All values of outward shift of the neighbours and defect formation energy in the table refer to 6 titanium vacancies and were computed with the unnamed plane-wave code at the r2SCAN+D3(BJ)-ATM level.

```
crystal      crystal structure                                      defect  mean outward shift of neighbours (Å)  defect formation energy (eV)
Ti5Ge3N               P6_3/mcm  Ti vacancy (8-fold site), cell of 35 atoms                                 −0.08                          2.43
Zr3Ti3SiGe2              P-62m                Ti vacancy, cell of 26 atoms                                 −0.02                          3.30
TiReSi                   P-62m                Ti vacancy, cell of 26 atoms                                 −0.04                          4.96
BaTiO3                    P4mm                Ti vacancy, cell of 39 atoms                                  0.18                         15.77
Zr2HfTiO8                  I-4                Ti vacancy, cell of 47 atoms                                  0.16                         15.82
Ba2ZrTiO6                 P4mm                Ti vacancy, cell of 39 atoms                                  0.13                         16.95
```

Among the crystals in the table, the Ti vacancy in Ba2ZrTiO6 has the highest defect formation energy (16.95 eV), whereas the Ti vacancy in Ti5Ge3N has the lowest (2.43 eV). A higher defect formation energy is mostly found in crystals whose outward shift of the neighbours is also larger. Not all pairs follow the trend. For the Ti vacancy in BaTiO3, the outward shift of the neighbours is larger than for the Ti vacancy in Ba2ZrTiO6 (0.18 Å against 0.13 Å), while the defect formation energy of the Ti vacancy in BaTiO3 (15.77 eV) is lower than that of the Ti vacancy in Ba2ZrTiO6 (16.95 eV). The 3 crystals that contain oxygen have a mean defect formation energy of 16.18 eV, while the remaining ones average 3.56 eV. The defects are neutral. Their energies refer to the exchange of atoms with the pure elements.